We calculate shear modulus, effective electron mass and elastic constant C11 for 13 crystals of space group I-4m2 that contain phosphorus with PBEsol, running VASP, and list the results below.

<table>
<tr><th>crystal</th><th>shear modulus (GPa)</th><th>electron mass (mₑ)</th><th>C11 (GPa)</th></tr>
<tr><td>AlB2PN2</td><td>166</td><td>0.333</td><td>472.3</td></tr>
<tr><td>GaB2P3</td><td>101</td><td>0.329</td><td>280.4</td></tr>
<tr><td>Al3P2N</td><td>54</td><td>0.231</td><td>202.4</td></tr>
<tr><td>Ga2BAsP2</td><td>61</td><td>0.306</td><td>185.0</td></tr>
<tr><td>Ga3AsP2</td><td>50</td><td>0.095</td><td>155.3</td></tr>
<tr><td>Al2Ga2InP5</td><td>45</td><td>0.291</td><td>150.2</td></tr>
<tr><td>SrLiGaP2</td><td>28</td><td>0.317</td><td>139.3</td></tr>
<tr><td>Al3Ga2As4P</td><td>42</td><td>0.137</td><td>139.0</td></tr>
<tr><td>Ga3SbP2</td><td>43</td><td>0.074</td><td>137.7</td></tr>
<tr><td>AlIn2P3</td><td>36</td><td>0.111</td><td>129.9</td></tr>
<tr><td>GaIn2P3</td><td>37</td><td>0.067</td><td>128.2</td></tr>
<tr><td>AlIn2As2P</td><td>32</td><td>0.048</td><td>115.2</td></tr>
<tr><td>AlGa2Sb2P</td><td>34</td><td>0.177</td><td>112.0</td></tr>
</table>

The table shows the elastic constant C11 mostly following the effective electron mass: larger effective electron mass, higher elastic constant C11. AlGa2Sb2P and Ga3SbP2 do not fit the tendency. With the larger effective electron mass (0.177 mₑ against 0.074 mₑ), AlGa2Sb2P still has the lower elastic constant C11 (112.0 GPa against 137.7 GPa). Among these crystals, 3 contain boron. Their effective electron mass averages 0.323 mₑ, while the rest average 0.155 mₑ. AlB2PN2 has the largest effective electron mass in the table, at 0.333 mₑ, and AlIn2As2P the smallest, at 0.048 mₑ.